Calculated values (PBE, VASP) of the gap between filled and empty levels, maximum shift of a host atom and outward shift of the neighbours for 7 point defects in crystals that contain zinc follow.

| crystal | crystal structure | defect | gap between filled and empty levels (eV) | max. shift of a host atom (Å) | mean outward shift of neighbours (Å) |
|---|---|---|---|---|---|
| ZnTe | zinc blende | Zn-on-Te antisite, cell of 32 atoms | 0.0 | 0.081 | −0.1 |
| ZnCd3Te2Se2 | Cmm2 | Te-on-Zn antisite, cell of 32 atoms | 0.1 | 0.611 | 0.3 |
| MgZn2Cd3S6 | P3m1 | Mg-on-S antisite (site 4 of 6), cell of 36 atoms | 0.2 | 1.503 | 0.9 |
| ZnCd2HgTe4 | I-4 | Hg-on-Cd antisite (site 1 of 2), cell of 40 atoms | 0.2 | 0.011 | 0.0 |
| Mg3Zn2CdO6 | P3m1 | Cd-on-Mg antisite (site 1 of 3), cell of 36 atoms | 0.6 | 0.205 | 0.2 |
| ZnCd3S4 | P-43m | Zn-on-Cd antisite, cell of 32 atoms | 1.2 | 0.163 | −0.2 |
| Mg5ZnO6 | C2/m | Zn-on-Mg antisite (site 1 of 3), cell of 24 atoms | 3.2 | 0.030 | 0.0 |

On the whole, sorting by outward shift of the neighbours also sorts by maximum shift of a host atom, with some departures. The tendency fails for the Hg-on-Cd antisite in ZnCd2HgTe4 and the Zn-on-Cd antisite in ZnCd3S4. Although the Hg-on-Cd antisite in ZnCd2HgTe4 has the larger outward shift of the neighbours (0.0 Å against −0.2 Å), its maximum shift of a host atom is smaller (0.011 Å against 0.163 Å). The largest maximum shift of a host atom in the table belongs to the Mg-on-S antisite in MgZn2Cd3S6 (1.503 Å), the smallest to the Hg-on-Cd antisite in ZnCd2HgTe4 (0.011 Å).